# Films that contain antimony: calculated minimum direct gap and mean nearest-neighbour distance

The minimum direct gap and mean nearest-neighbour distance of 10 films that contain antimony are tabulated below. I obtained them from calculations with LDA, carried out in CP2K 2026.2.

\begin{tabular}{lrrrr}
\hline
crystal & crystal structure & film & minimum direct gap (eV) & mean nearest-neighbour distance (Å) \\
\hline
NaSbO2(001) & C2/c & 8.7 Å & 1.77 & 2.0535 \\
AlBSb2(11-20) & R3m & 8.1 Å & 0.70 & 2.3353 \\
AlGa4Sb5(100) & Imm2 & 8.7 Å & 0.59 & 2.6139 \\
GaSb(110) & zinc blende & 4.3 Å & 1.29 & 2.5779 \\
AlSb(110) & zinc blende & 11.0 Å & 1.17 & 2.6279 \\
BiSbTe2S(010) & Pm & 14.7 Å & 0.46 & 2.7303 \\
AlIn2SbP2(010) & Imm2 & 4.3 Å & 0.92 & 2.4467 \\
GaInSbN(11-20) & R3m & 3.9 Å & 1.61 & 2.0829 \\
Al5SbAs2P2(010) & Imm2 & 8.1 Å & 1.03 & 2.3932 \\
HgGeSb2(11-20) & R3m & 4.5 Å & 0.55 & 2.5890 \\
\hline
\end{tabular}

I see a tendency for the mean nearest-neighbour distance to run against the minimum direct gap: where the minimum direct gap is larger, the mean nearest-neighbour distance is mostly smaller. One exception is GaSb(110): its minimum direct gap is larger than that of AlBSb2(11-20) (1.29 eV against 0.70 eV), yet its mean nearest-neighbour distance is larger (2.5779 Å against 2.3353 Å). No crystal in the table exceeds NaSbO2(001) in minimum direct gap (1.77 eV), and none falls below BiSbTe2S(010) (0.46 eV).